### Maximum gap near the Fermi level and maximum atomic spin moment for a set of point defects in crystals that contain germanium

Below are 7 point defects in crystals that contain germanium with their maximum gap near the Fermi level and maximum atomic spin moment, all computed with DD-r2SCANH using the unnamed plane-wave code. Relaxation of the structures had been done earlier, with r2SCAN.

<table>
<tr><th>crystal</th><th>crystal structure</th><th>defect</th><th>max. gap near the Fermi level (eV)</th><th>max. spin moment of an atom (μB)</th></tr>
<tr><td>CaTiGeO5</td><td>C2/c</td><td>In-doped, cell of 32 atoms</td><td>3.9</td><td>0.3</td></tr>
<tr><td>GeS2</td><td>Fdd2</td><td>In-doped, cell of 36 atoms</td><td>3.4</td><td>0.1</td></tr>
<tr><td>GeO2</td><td>Pbcn</td><td>Nb-doped, cell of 24 atoms</td><td>3.1</td><td>0.6</td></tr>
<tr><td>Ge2N2O</td><td>Cmc2_1</td><td>In-doped, cell of 40 atoms</td><td>3.0</td><td>0.7</td></tr>
<tr><td>GeSe2</td><td>I-42d</td><td>Bi-doped, cell of 48 atoms</td><td>1.2</td><td>0.2</td></tr>
<tr><td>MgGeP2</td><td>I-42d</td><td>Sn-doped, cell of 32 atoms</td><td>1.1</td><td>0.2</td></tr>
<tr><td>CdGeP2</td><td>I-42d</td><td>6.25% Si</td><td>0.8</td><td>0.3</td></tr>
</table>

The maximum gap near the Fermi level ranges from 0.8 eV for CdGeP2 with 6.25% Si to 3.9 eV for In-doped CaTiGeO5. The table shows no clear relation between maximum gap near the Fermi level and maximum atomic spin moment. Averaged over the 3 crystals that contain oxygen, the maximum gap near the Fermi level is 3.3 eV, against 1.6 eV for the rest.